## Computed substitution energy and density of states near the Fermi level across magnesium-doped crystals

The table below lists the substitution energy and density of states near the Fermi level of 8 magnesium-doped crystals, all calculated with PBEsol in Quantum ESPRESSO 7.5.

| crystal | crystal structure | defect | substitution energy (eV) | DOS within 0.4 eV of the Fermi level (states/eV per atom) |
|---|---|---|---|---|
| Au | bcc | Mg-doped, cell of 32 atoms | −1.47 | 0.28 |
| Ga4PN3 | P3m1 | Mg-doped, cell of 32 atoms | −1.22 | 0.06 |
| Ga4SiPb | R3m | Mg-doped, cell of 24 atoms | −0.28 | 0.41 |
| In | I4/mmm | Mg-doped, cell of 27 atoms | −0.17 | 0.44 |
| Na3In2Ag | Fd-3m | Mg-doped, cell of 24 atoms | 0.09 | 0.35 |
| Al2In2PN3 | Pmm2 | Mg-doped, cell of 32 atoms | 0.42 | 0.10 |
| Ti2PtIrSi4 | Pm | Mg-doped, cell of 32 atoms | 1.82 | 0.45 |
| TiTa3C4 | P4/mmm | Mg-doped, cell of 32 atoms | 2.96 | 0.27 |

The density of states near the Fermi level is highest for Mg-doped Ti2PtIrSi4, at 0.45 states/eV per atom, and lowest for Mg-doped Ga4PN3, at 0.06 states/eV per atom. A plot of the substitution energy against the density of states near the Fermi level would show the points scattered without a clear trend.

Each defect is neutral, and its energy is given relative to atoms exchanged with the pure elements.